### Computed density, elastic constant C11 and Young's modulus for a set of crystals that contain bromine

The table lists the density, elastic constant C11 and Young's modulus of 9 crystals that contain bromine. All values were calculated with rVV10 in the unnamed plane-wave code.

| crystal | structure | density (g/cm³) | C11 (GPa) | Young's modulus (GPa) |
|---|---|---|---|---|
| Sn3I5Br | P3m1 | 4.89 | 28.40 | 19.12 |
| HgGe2Br6 | P-3m1 | 5.06 | 42.03 | 22.58 |
| Pb3I5Br | P3m1 | 5.91 | 27.50 | 18.98 |
| CdGe2Br6 | P-3m1 | 4.56 | 44.82 | 25.36 |
| SnBiBr | P3m1 | 7.23 | 37.58 | 12.28 |
| MoAsBr | P-6m2 | 6.62 | 97.77 | 46.45 |
| Ge3I5Br | P3m1 | 4.84 | 39.98 | 24.87 |
| PbBr2 | P3m1 | 5.73 | 31.06 | 19.79 |
| MgGe2Br6 | P-3m1 | 4.13 | 46.53 | 25.73 |

The Young's modulus ranges from 12.28 GPa for SnBiBr to 46.45 GPa for MoAsBr. Crystals with a higher elastic constant C11 tend to have a higher Young's modulus. The trend does not hold for SnBiBr relative to Sn3I5Br. The elastic constant C11 is higher for SnBiBr (37.58 GPa) than for Sn3I5Br (28.40 GPa). The Young's modulus of SnBiBr (12.28 GPa) is nonetheless lower than that of Sn3I5Br (19.12 GPa). The series Ge3I5Br 24.87 GPa, Sn3I5Br 19.12 GPa, Pb3I5Br 18.98 GPa differs only in one element, taken from successive rows of one group. Along it, the Young's modulus decreases at each step.